We report the density of states near the Fermi level and mean nearest-neighbour distance of 13 films with (001) faces. The values were obtained from PBE calculations in VASP 6.6.1.

\begin{tabular}{lrrrr}
\hline
crystal & crystal structure & film & DOS within 0.2 eV of the Fermi level (states/eV per atom) & mean nearest-neighbour distance (Å) \\
\hline
TaC(001) & – & 13 Å, Ta at the surface & 0.28 & 2.1835 \\
Ta2NbC3(001) & I4/mmm & 6.7 Å & 0.39 & 2.1677 \\
Al3Ni2Cu2(001) & C2/m & 17.6 Å & 0.39 & 2.4657 \\
VAs(001) & Pnma & 12.5 Å & 0.85 & 2.4486 \\
Ti2N(001) & rutile & 4.6 Å & 1.07 & 1.9663 \\
Al3CoPt4(001) & – & 10 Å, Co at the surface & 0.61 & 2.5452 \\
HfSi2(001) & Cmcm & 3.7 Å & 0.62 & 2.4996 \\
VO2(001) & P4\_2/mnm & 4.3 Å & 0.35 & 1.8122 \\
ZrSi2(001) & Cmcm & 5.5 Å & 0.51 & 2.5427 \\
AlIn2As3(001) & – & 8 Å, In at the surface & 0.43 & 2.6519 \\
Ti2Pd3(001) & Cmcm & 6.9 Å & 1.05 & 2.5982 \\
Cu(001) & – & 11 Å, Cu at the surface & 0.33 & 2.5432 \\
CuAu4(001) & C2/m & 11.7 Å & 0.31 & 2.7019 \\
\hline
\end{tabular}

Across the table, the density of states near the Fermi level spans from 0.28 states/eV per atom for TaC(001) up to 1.07 states/eV per atom for Ti2N(001). For these crystals, knowing the mean nearest-neighbour distance says little about the density of states near the Fermi level. With mean nearest-neighbour distance values of 2.4657 Å and 2.4486 Å, Al3Ni2Cu2(001) and VAs(001) are close in mean nearest-neighbour distance. Their density of states near the Fermi level values, 0.39 states/eV per atom and 0.85 states/eV per atom, are clearly apart. The mean density of states near the Fermi level is 0.34 states/eV per atom among the 3 crystals that contain copper and 0.62 states/eV per atom among the others.